# Table of distance to the site's neighbours and change in volume per atom for point defects in crystals that contain boron

Below are 11 point defects in crystals that contain boron. Their distance to the site's neighbours and change in volume per atom were computed at the PET-OMAD-S level with UPET.

| crystal | crystal structure | defect | mean distance to neighbours (Å) | change in volume (%) |
|---|---|---|---|---|
| HfB2 | P6/mmm | Se-doped, cell of 24 atoms | 2.0580 | 5.0 |
| Ga3B4P7 | I-4m2 | 6.67% Ge | 2.2873 | 0.1 |
| AlBAs2 | P3m1 | Ge-doped, cell of 36 atoms | 2.3963 | 0.0 |
| In5BN6 | P31m | Sn-doped, cell of 36 atoms | 2.1510 | 0.0 |
| Pd3B | Pnma | 12.5% C | 2.1267 | 0.0 |
| B2SbAs | P-4m2 | 25% Ge | 2.0957 | -0.1 |
| Ru2B3 | P6_3/mmc | 5.56% C | 1.7690 | -0.4 |
| CaB6 | Pm-3m | 4.17% C | 1.6524 | -1.3 |
| YB6 | Pm-3m | 8.33% C | 1.6398 | -1.7 |
| LaB12 | Fm-3m | 8.33% N | 1.6982 | -2.7 |
| B3Sb2As | P3m1 | 12.5% C | 1.6954 | -7.4 |

Of all the crystals, Se-doped HfB2 has the largest change in volume per atom, with 5.0 %. At the other end stands B3Sb2As with 12.5% C, with -7.4 %. The distance to the site's neighbours and the change in volume per atom go roughly hand in hand here. A larger distance to the site's neighbours generally comes with a larger change in volume per atom. An example against the trend is Ge-doped AlBAs2 compared with Se-doped HfB2. With 2.3963 Å against 2.0580 Å, Ge-doped AlBAs2 has the larger distance to the site's neighbours. Its change in volume per atom, however, is smaller: 0.0 % against 5.0 %.